Computed values of distance to the site's neighbours, maximum gap near the Fermi level and substitution energy for point defects in crystals that contain nitrogen

Listed below are the calculated distance to the site's neighbours, maximum gap near the Fermi level and substitution energy of 9 point defects in crystals that contain nitrogen. All values come from PBEsol calculations carried out in the unnamed plane-wave code.

```
crystal,crystal structure,defect,mean distance to neighbours (Å),max. gap near the Fermi level (eV),substitution energy (eV)
MgSiN2,Pna2_1,"Sb-doped, cell of 32 atoms",2.3991,0.95,6.1
Sc5GaN6,C2/m,"Cd-doped, cell of 24 atoms",2.3314,0.89,6.5
Hf3N4,I-43d,"Pt-doped, cell of 28 atoms",2.3220,0.27,7.7
Sc4InN5,C2/m,"O-doped, cell of 30 atoms",2.2864,0.85,-2.7
Ta3N5,Cmcm,"Zr-doped, cell of 48 atoms",2.1610,1.22,0.5
MgGa2SiN4,I-42m,"In-doped, cell of 40 atoms",2.1156,2.55,1.4
Al3GaIn2N6,Cm,"O-doped, cell of 36 atoms",2.0398,1.24,-1.4
GaN,wurtzite,"Fe-doped, cell of 48 atoms",1.9555,1.08,2.2
AlN,zinc blende,"C-doped, cell of 54 atoms",1.9488,2.39,5.1
```

The maximum gap near the Fermi level is largest for In-doped MgGa2SiN4, at 2.55 eV, and smallest for Pt-doped Hf3N4, at 0.27 eV. Crystals with a larger maximum gap near the Fermi level tend to have a smaller distance to the site's neighbours. One exception concerns Sb-doped MgSiN2 and Pt-doped Hf3N4. The maximum gap near the Fermi level is larger for Sb-doped MgSiN2 (0.95 eV) than for Pt-doped Hf3N4 (0.27 eV), while the distance to the site's neighbours of Sb-doped MgSiN2, at 2.3991 Å, is larger than that of Pt-doped Hf3N4, at 2.3220 Å. The tendency is also not followed by In-doped MgGa2SiN4 relative to Fe-doped GaN. At 2.55 eV, the maximum gap near the Fermi level of In-doped MgGa2SiN4 is larger than that of Fe-doped GaN (1.08 eV), whereas the distance to the site's neighbours of In-doped MgGa2SiN4, at 2.1156 Å, is larger than that of Fe-doped GaN, at 1.9555 Å. The defect energies are for neutral defects, with atoms exchanged with the pure elements.